## A table of crystals of space group Cmmm that contain boron with their density, formation energy, lattice parameter c and lattice parameter b

Below are the density, formation energy, lattice parameter c and lattice parameter b of 8 crystals of space group Cmmm that contain boron. We calculated them with SevenNet-l3i5, using SevenNet.

```
crystal   density (g/cm³)  formation energy (eV/atom)  c (Å)  b (Å)
UOsB4               12.79                      -0.501  3.542   9.42
UWB4                12.24                      -0.521  3.651   9.40
FeWMoB2             11.27                      -0.415  3.211   8.10
MnWMoB2             11.14                      -0.451  3.168   8.18
URuB4               10.44                      -0.539  3.532   9.40
LuAlB4               6.87                      -0.508  3.511   9.27
Cr2AlB2              5.33                      -0.514  2.942  11.06
Sc2InBN4             5.13                      -0.482  2.883   9.65
```

The highest density belongs to UOsB4, with 12.79 g/cm³. The lowest density belongs to Sc2InBN4, with 5.13 g/cm³. On the whole, a crystal with a higher density also has a larger lattice parameter c. This is a tendency, not a law. FeWMoB2 and URuB4 break the pattern. With 11.27 g/cm³ against 10.44 g/cm³, FeWMoB2 has the higher density. Its lattice parameter c of 3.211 Å is smaller than the 3.532 Å of URuB4. The mean density is 11.82 g/cm³ for the 3 crystals that contain uranium, and 7.95 g/cm³ for the rest. Whether each crystal can be made is not shown by these calculations. Some exist only on paper.